Table of outward shift of the neighbours, maximum shift of a host atom and defect formation energy, magnesium vacancies

For 9 magnesium vacancies, the outward shift of the neighbours, maximum shift of a host atom and defect formation energy were calculated in SevenNet with SevenNet-l3i5. The results are tabulated here.

```
crystal      crystal structure                                               defect  mean outward shift of neighbours (Å)  max. shift of a host atom (Å)  defect formation energy (eV)
MgAlGaO4                  Imma                         Mg vacancy, cell of 27 atoms                                 0.101                            0.1                          8.37
Mg2ZnCdO4                   Pm           Mg vacancy (site 2 of 2), cell of 31 atoms                                 0.268                            0.6                          7.83
Mg3ZnO4                   Cmmm           Mg vacancy (site 1 of 2), cell of 31 atoms                                 0.128                            0.1                          7.11
MgCd2O3                  P-3m1                         Mg vacancy, cell of 23 atoms                                 0.175                            0.2                          6.96
MgZnO2                    R-3m                         Mg vacancy, cell of 63 atoms                                 0.167                            0.2                          5.43
Mg4TeSeS2                 P3m1  Mg vacancy (next to 3 S and 1 Se), cell of 31 atoms                                 0.076                            0.1                          4.43
Mg3Cd3Te2S4                 Pm           Mg vacancy (site 1 of 3), cell of 23 atoms                                -0.071                            0.5                          3.58
MgTe                    P6_422                         Mg vacancy, cell of 23 atoms                                -0.067                            0.2                          2.02
Mg6BiSbAs2                Fmm2          Mg vacancy (10-fold site), cell of 29 atoms                                -0.058                            0.2                          0.53
```

Range of the defect formation energy: from 0.53 eV for the Mg vacancy in Mg6BiSbAs2 to 8.37 eV for the Mg vacancy in MgAlGaO4. Where the outward shift of the neighbours is larger, the defect formation energy is usually higher too. One case against the trend: for the Mg vacancy in MgCd2O3 the outward shift of the neighbours is 0.175 Å and the defect formation energy is 6.96 eV, for the Mg vacancy in MgAlGaO4 the outward shift of the neighbours is 0.101 Å and the defect formation energy is 8.37 eV. The larger outward shift of the neighbours here comes with the lower defect formation energy. The 5 crystals that contain oxygen have a mean defect formation energy of 7.14 eV, the others one of 2.64 eV.

Defect energies are for neutral defects and for atoms exchanged with the pure elements.